Density of states near the Fermi level, work function and net spin moment per atom of films that contain platinum

The table holds calculated density of states near the Fermi level, work function and net spin moment per atom. It covers 10 films that contain platinum. The calculations used PBE in GPAW. Before these calculations, the structures were relaxed with PBEsol.

```
crystal             crystal structure                     film  DOS within 0.2 eV of the Fermi level (states/eV per atom)  work function (eV)  net moment per atom (μB)
CoPtGe2(010)                        –   7 Å, Co at the surface                                                        0.7               4.425                       0.1
CoCuPt(11-20)                    P3m1                    5.3 Å                                                        1.0               4.636                       0.7
FeNiPt2(110)                        –   8 Å, Ni at the surface                                                        0.8               5.031                       1.1
NiPt2(0001)                         –  13 Å, Pt at the surface                                                        1.5               5.358                       0.5
Ni2AuPt(110)                        –   8 Å, Au at the surface                                                        1.4               5.139                       0.4
CoPt(001)                           –   9 Å, Pt at the surface                                                        1.2               5.306                       1.2
CoPt2Ir(010)                        –   8 Å, Co at the surface                                                        1.5               4.973                       0.6
CrPtTe2(11-20)                  P-3m1                    8.4 Å                                                        0.7               4.560                       0.8
FePt(110)                           –   8 Å, Fe at the surface                                                        1.1               4.943                       1.7
V2Ni3Pt3Si3Ge(110)                  –    7 Å, V at the surface                                                        0.8               4.723                       0.2
```

There is a positive tendency. Where the density of states near the Fermi level is higher, the work function is mostly larger too. Compare CoPt2Ir(010) and CoPt(001). The density of states near the Fermi level of CoPt2Ir(010) is higher: 1.5 states/eV per atom against 1.2 states/eV per atom. But its work function is smaller: 4.973 eV against 5.306 eV.